For 13 crystals of space group C2/m, the band gap, volume per atom and effective hole mass given in the table were obtained from r2SCAN calculations performed with the unnamed code. The column of mean atomic masses is derived from the formulas and is not a result of the calculations.

```
crystal	band gap (eV)	volume per atom (Å³)	mean atomic mass (u)	hole mass (mₑ)
Sc2Si2O7	5.0	11.5	23	3.1
SrCa4O5	4.1	14.5	33	0.9
SiGe2SnO8	2.8	9.5	35	1.4
Al2GaInCu4O8	1.6	11.1	39	1.1
Y3Sc2AlN6	0.7	12.6	39	0.4
Y3Sc2GaN6	0.9	12.8	43	0.4
NaCu7O4	1.1	13.5	44	0.8
Y3Sc2InN6	1.1	13.3	46	0.5
Lu2Si2O7	5.3	12.5	47	2.7
Y6AlInN8	1.1	13.6	49	0.7
Ce3TiO8	2.0	12.4	50	2.5
BaMg2Hg3O6	2.5	16.0	74	2.6
Cd4PbS5	1.0	21.4	82	0.5
```

The 8 crystals that contain oxygen have a mean effective hole mass of 1.9 mₑ, while the remaining ones average 0.5 mₑ. In general, a larger band gap goes along with a larger effective hole mass in this set. Not all pairs follow the trend. For SrCa4O5, the band gap is larger than for Ce3TiO8 (4.1 eV against 2.0 eV), while the effective hole mass of SrCa4O5 (0.9 mₑ) is smaller than that of Ce3TiO8 (2.5 mₑ).